# Calculated bulk modulus and Young's modulus of crystals that contain silicon

The table below lists the calculated bulk modulus and Young's modulus of 13 crystals that contain silicon. All values were obtained with PBEsol in the unnamed code.

| crystal | bulk modulus (GPa) | Young's modulus (GPa) |
|---|---|---|
| PtWSi (Pnma) | 266.53 | 242 |
| ZrSi2GeO8 (Pm) | 249.04 | 359 |
| MoSiGe (I4mm) | 198.49 | 394 |
| MoSiGe (P4/nmm) | 196.46 | 387 |
| TiSiC2 (Ima2) | 189.05 | 184 |
| NbSi2 (I4/mmm) | 182.06 | 331 |
| Ti2PdSi2 (P4/mbm) | 169.51 | 258 |
| HfMoSi (P3m1) | 156.09 | 122 |
| TiNiSi4 (R-3m) | 142.30 | 203 |
| ZrTi2WSi4 (I-4m2) | 139.08 | 99 |
| ZnAl2SiAs4 (I-42m) | 73.56 | 105 |
| CaMgSi2Ge2 (R3m) | 61.17 | 91 |
| Ba2SrSi6 (C2/m) | 57.21 | 95 |

The values of the bulk modulus span from 57.21 GPa, found for Ba2SrSi6, to 266.53 GPa, found for PtWSi. In general, the Young's modulus is higher where the bulk modulus is higher, although the trend is not strict. An exception is PtWSi: its bulk modulus is higher than that of MoSiGe (P4/nmm) (266.53 GPa against 196.46 GPa), yet its Young's modulus is lower (242 GPa against 387 GPa).